We calculated the minimum optical phonon frequency, density, maximum zone-centre phonon frequency without LO shift and mean nearest-neighbour distance of 8 crystals that contain iron with PET-OMat-S, using UPET 0.3.1. The results are collected in the table.

| crystal | structure | min. optical phonon at Γ (cm⁻¹) | density (g/cm³) | max. phonon at Γ, no LO shift (cm⁻¹) | mean nearest-neighbour distance (Å) |
|---|---|---|---|---|---|
| TaFeSn2O6 | P4/mmm | −165 | 7.296 | 708 | 2.127 |
| Fe5Co4Ni | Cmmm | 37 | 8.297 | 285 | 2.455 |
| Sr2FePtO6 | P4/mmm | −262 | 6.857 | 628 | 2.136 |
| Li2FeO4 | Cmcm | 89 | 2.909 | 845 | 1.765 |
| Mn3FePt12 | P4/mmm | 45 | 17.659 | 202 | 2.763 |
| La2ScFeO6 | Pm | 89 | 4.981 | 593 | 2.061 |
| Fe4CoNi2Pd | Amm2 | 91 | 8.784 | 279 | 2.509 |
| Hf3Fe8W | P3m1 | 60 | 12.020 | 335 | 2.536 |

Sorting the crystals by maximum zone-centre phonon frequency without LO shift does not bring the minimum optical phonon frequency into any recognisable order. Averaged over the 4 crystals that contain oxygen, the minimum optical phonon frequency is −62 cm⁻¹. The remaining crystals give a mean of 58 cm⁻¹. The minimum optical phonon frequency ranges from −262 cm⁻¹ for Sr2FePtO6 to 91 cm⁻¹ for Fe4CoNi2Pd.

Read the phonon frequencies in the table with care. A negative value denotes an imaginary frequency, and this tells us that the structure is not stable in this form.